Calculated volume per atom and band gap are given here for 7 crystals of space group Cm that contain boron. The method is PBE, and the program is SIESTA.

```
crystal,volume per atom (Å³),band gap (eV)
InB2PN2,15.757,0.8
CrAlB3,9.190,0.0
B4PN3,7.439,1.4
Al2B2PN3,11.559,0.0
GaIn2BN4,12.490,0.3
InB2AsN2,16.928,0.5
B2PN,9.126,0.1
```

Across this table, knowing the band gap of a crystal says little about its volume per atom.